For 15 crystals of three elements, the minimum direct gaps were calculated with RPBE using GPAW 26.7.0. The results are collected in the following table. The geometries were taken from an earlier relaxation carried out with PBEsol. The mean atomic mass is obtained from the composition and does not depend on the calculations.

\begin{tabular}{lrrr}
\hline
crystal & structure & mean atomic mass (u) & minimum direct gap (eV) \\
\hline
Li7TaO6 & R3 & 23.3 & 4.8 \\
Li7NbO6 & R3 & 17.0 & 4.1 \\
Si3Ge3N8 & R3 & 29.6 & 3.2 \\
Zr3Si3N8 & R3 & 33.6 & 2.5 \\
SnSiO4 & P2\_1/c & 35.1 & 2.2 \\
TiSn3O8 & Cmmm & 44.3 & 2.0 \\
Li7VO6 & R3 & 14.0 & 1.9 \\
HfTeO4 & Cmmm & 61.7 & 1.8 \\
Ti3Si3N8 & R3 & 24.3 & 1.8 \\
ZnSnO3 & R32 & 46.4 & 1.4 \\
TiSn3O6 & P4/mmm & 50.0 & 1.3 \\
Al3SbP2 & I-4m2 & 44.1 & 1.3 \\
GaInTe5 & I-4 & 117.5 & 1.0 \\
GeSnO4 & P2\_1/c & 42.6 & 0.9 \\
ZrHf3Se8 & P-42m & 104.9 & 0.5 \\
\hline
\end{tabular}

The largest minimum direct gap in the table belongs to Li7TaO6 (4.8 eV), the smallest to ZrHf3Se8 (0.5 eV). A higher mean atomic mass mostly goes together with a smaller minimum direct gap in this table. One departure from the trend concerns HfTeO4 and GeSnO4. With a mean atomic mass of 61.7 u, HfTeO4 lies above GeSnO4 at 42.6 u, but its minimum direct gap, 1.8 eV, is larger than that of GeSnO4, 0.9 eV.